The table below lists the elastic constant C44, longitudinal speed of sound and elastic constant C11 of 15 crystals of two elements, all calculated with SevenNet-l3i5 in SevenNet.

\begin{tabular}{lrrrr}
\hline
crystal & structure & C44 (GPa) & longitudinal speed of sound (km/s) & C11 (GPa) \\
\hline
GePb & zinc blende & 2.64 & 2.32 & 39.2 \\
RbO3 & I4/mcm & 5.75 & 2.88 & 23.0 \\
VN & rock salt & 6.77 & 7.86 & 544.7 \\
Ca2Si & antifluorite & 15.38 & 5.54 & 68.9 \\
BaAl2 & cubic Laves & 17.38 & 4.15 & 70.4 \\
AlAs & zinc blende & 40.56 & 5.43 & 92.5 \\
Si11C & P3m1 & 46.55 & 8.13 & 145.0 \\
TiZn3 & Cu3Au type & 48.41 & 4.72 & 132.3 \\
CoCu & P-3m1 & 48.69 & 5.55 & 274.0 \\
CoCu & WC type & 53.61 & 5.70 & 291.4 \\
Ni3Sn & Cu3Au type & 75.01 & 5.05 & 218.0 \\
Cr3Si & Fm-3m & 86.90 & 6.69 & 257.2 \\
SiC & R3m & 107.18 & 10.82 & 386.2 \\
MgO & rock salt & 115.63 & 8.77 & 240.3 \\
TmN & rock salt & 123.39 & 5.56 & 338.9 \\
\hline
\end{tabular}

The longitudinal speed of sound spans from 2.32 km/s for GePb up to 10.82 km/s for SiC. As a rough rule in this table, the elastic constant C11 is higher for crystals whose longitudinal speed of sound is higher, although not every pair follows it. The trend breaks for Si11C relative to CoCu (P-3m1), where a higher longitudinal speed of sound (8.13 km/s rather than 5.55 km/s) comes with an elastic constant C11 that is lower, namely 145.0 GPa rather than 274.0 GPa. A further case that does not fit is MgO compared with TmN: even with the higher longitudinal speed of sound of the two, 8.77 km/s against 5.56 km/s, MgO shows a lower elastic constant C11 of 240.3 GPa, while TmN sits at 338.9 GPa. For the 4 crystals that contain silicon, the mean longitudinal speed of sound is 7.79 km/s. The rest of the table averages 5.27 km/s. Ca2Si and TmN have nearly the same longitudinal speed of sound (5.54 km/s and 5.56 km/s), yet their elastic constant C11 differs clearly, at 68.9 GPa and 338.9 GPa.